Calculated values of density, volume per atom and band gap for crystals of space group P-43m that contain oxygen

This brief records the density, volume per atom and band gap calculated for 6 crystals of space group P-43m that contain oxygen. All values came from PBE calculations run in CP2K 2026.2.

```
crystal   density (g/cm³)  volume per atom (Å³)  band gap (eV)
Zn4TeO3             5.724                15.852           0.00
Zn4Te3O             5.604                24.459           0.00
Zn3CdO4             5.744                13.462           0.29
Na7LiO4             2.264                14.175           1.94
Na5Li3O4            2.172                12.725           2.45
NaLi7O4             2.012                 9.323           4.24
```

In general, the band gap was smaller where the volume per atom was larger. Na7LiO4 (volume per atom 14.175 Å³, band gap 1.94 eV) and Zn3CdO4 (volume per atom 13.462 Å³, band gap 0.29 eV) did not fit: the crystal with the larger volume per atom had the larger band gap. Of all entries, Zn4Te3O gave the largest volume per atom (24.459 Å³) and NaLi7O4 the smallest (9.323 Å³). For the 3 entries that contain zinc, the mean volume per atom came to 17.924 Å³. For the others it came to 12.074 Å³. PBE tends to give slightly too large volumes. The resulting densities are correspondingly slightly too low.